### Computed Debye temperature, longitudinal speed of sound and shear modulus for crystals that contain barium

Here I report calculated Debye temperature, longitudinal speed of sound and shear modulus for 16 crystals that contain barium. All values come from PET-OMat-S calculations carried out in UPET.

<table>
<tr><th>crystal</th><th>elastic Debye temperature (K)</th><th>longitudinal speed of sound (km/s)</th><th>shear modulus (GPa)</th></tr>
<tr><td>BaB6 (Pm-3m)</td><td>790.7</td><td>8.3</td><td>126.0</td></tr>
<tr><td>Ba2LaAl3O9 (P-3m1)</td><td>509.0</td><td>6.5</td><td>72.5</td></tr>
<tr><td>Ba2ZrTiO6 (P4mm)</td><td>512.2</td><td>6.4</td><td>83.9</td></tr>
<tr><td>BaSrHf2O6 (Fm-3m)</td><td>484.7</td><td>6.1</td><td>99.4</td></tr>
<tr><td>Ba2TaRuO6 (P4/mmm)</td><td>461.1</td><td>5.9</td><td>87.7</td></tr>
<tr><td>Ba2VBiO6 (I4/m)</td><td>338.8</td><td>5.2</td><td>43.3</td></tr>
<tr><td>Ba2HgTeO6 (Fm-3m)</td><td>281.7</td><td>4.5</td><td>32.7</td></tr>
<tr><td>Ba2Ca3As2O2 (I4/mmm)</td><td>282.9</td><td>4.3</td><td>26.6</td></tr>
<tr><td>BaCaWMoO8 (I-4)</td><td>286.1</td><td>4.2</td><td>23.8</td></tr>
<tr><td>BaSnS2 (R-3m)</td><td>247.2</td><td>4.1</td><td>23.9</td></tr>
<tr><td>Ba2WMoO8 (I-4)</td><td>263.9</td><td>4.0</td><td>22.8</td></tr>
<tr><td>BaCaLi2Sb2 (P-3m1)</td><td>265.2</td><td>4.0</td><td>25.8</td></tr>
<tr><td>BaAg2Se2 (I4/mmm)</td><td>183.8</td><td>3.3</td><td>17.4</td></tr>
<tr><td>Ba4Y2ScAlSe10 (Cm)</td><td>192.8</td><td>3.2</td><td>15.9</td></tr>
<tr><td>BaFeHgAs2 (I-4m2)</td><td>173.3</td><td>3.1</td><td>16.7</td></tr>
<tr><td>BaPd2Bi2 (P4/mmm)</td><td>144.4</td><td>2.8</td><td>15.6</td></tr>
</table>

In terms of longitudinal speed of sound, BaB6 (8.3 km/s) and BaPd2Bi2 (2.8 km/s) mark the two ends of the set. A higher longitudinal speed of sound mostly goes along with a higher Debye temperature in this set. An exception: Ba2HgTeO6 has a higher longitudinal speed of sound than BaCaWMoO8 (4.5 km/s against 4.2 km/s), yet its Debye temperature of 281.7 K is lower than the 286.1 K of BaCaWMoO8.